**Change in volume per atom and distance to the site's neighbours of point defects in crystals that contain silicon**

Calculations with MACE-MPA-0 in MACE give the change in volume per atom and distance to the site's neighbours of the 13 point defects in crystals that contain silicon listed here.

| crystal | crystal structure | defect | change in volume (%) | mean distance to neighbours (Å) |
|---|---|---|---|---|
| SiGe | zinc blende | Zn-doped, cell of 54 atoms | 0.4 | 2.41 |
| ThTc2Si2 | I4/mmm | Sn-doped, +1.6% biaxial strain in the (001) plane, cell of 25 atoms | 3.6 | 2.69 |
| Si7Ge3Sn2 | P3m1 | Ga-doped, cell of 36 atoms | 0.5 | 2.49 |
| TiTaSi4 | C2/m | Ni-doped, cell of 36 atoms | -0.2 | 2.58 |
| CaSi | Cmcm | 12.5% Ga | 1.5 | 2.54 |
| CaSiO3 | P-1 | In-doped, cell of 30 atoms | 5.3 | 2.04 |
| Be2SiGeAs4 | I-4 | S-doped, cell of 32 atoms | -0.9 | 2.35 |
| Si4GeC3 | Cm | 8.33% As | 3.9 | 2.32 |
| FeCo2Si | Heusler | Ni-doped, cell of 32 atoms | -0.3 | 2.45 |
| Si2GeSn3N8 | Pm | B-doped, cell of 28 atoms | -0.4 | 1.79 |
| FeSi | P2_13 | 6.25% P | -0.8 | 2.52 |
| Ti3PdSi4 | Pm | 6.25% Bi | 3.7 | 2.80 |
| Si13Ge3 | R3m | Sb-doped, cell of 32 atoms | 1.2 | 2.58 |

There is no obvious connection here between the distance to the site's neighbours and the change in volume per atom. For S-doped Be2SiGeAs4 the distance to the site's neighbours is 2.35 Å and for Si4GeC3 with 8.33% As it is 2.32 Å, almost the same. Their change in volume per atom, at -0.9 % and 3.9 %, is clearly different.